Below are minimum direct gap, ionisation energy and electron affinity of 12 films that contain aluminium. The values come from LDA calculations run in VASP 6.6.1. Structures were relaxed beforehand with PBEsol.

```
crystal	crystal structure	film	minimum direct gap (eV)	ionisation energy (eV)	electron affinity (eV)
ScAlN2(11-20)	P3m1	8.3 Å	2.2	4.6	2.5
Al5InN6(010)	C2/m	8.9 Å	0.3	4.7	4.4
AlGaInAs3(11-20)	P3m1	10.3 Å	1.0	5.2	4.5
AlGaSbAs(11-20)	P3m1	8.4 Å	1.1	5.3	4.2
AlGa2In2P5(010)	Imm2	6.0 Å	0.6	5.4	5.2
AlIn2P3(100)	I-4m2	6.1 Å	0.8	5.5	5.1
Al2AsP(100)	Pmn2_1	9.9 Å	0.8	5.7	4.9
AlP(11-20)	wurtzite	5.8 Å	1.5	5.9	4.7
AlPS4(100)	I-4	8.3 Å	2.1	6.6	4.7
AlInO3(11-20)	R3c	10.3 Å	1.8	7.0	5.1
AlNO4(100)	P2_1	11.6 Å	1.8	7.1	5.3
NbAlO4(100)	P2_1	14.6 Å	2.5	7.8	5.3
```

- The 3 crystals that contain nitrogen have a mean electron affinity of 4.1 eV. The others average 4.9 eV.
- The table shows a tendency for electron affinity to follow ionisation energy. Crystals with a higher ionisation energy mostly have a larger electron affinity.
- The tendency does not hold for AlPS4(100) and AlGa2In2P5(010). Despite a higher ionisation energy (6.6 eV against 5.4 eV), AlPS4(100) has a smaller electron affinity, 4.7 eV against 5.2 eV.
- Likewise, AlP(11-20) does not follow the tendency when set against AlIn2P3(100). Its ionisation energy is higher (5.9 eV compared with 5.5 eV), and still its electron affinity is smaller (4.7 eV compared with 5.1 eV).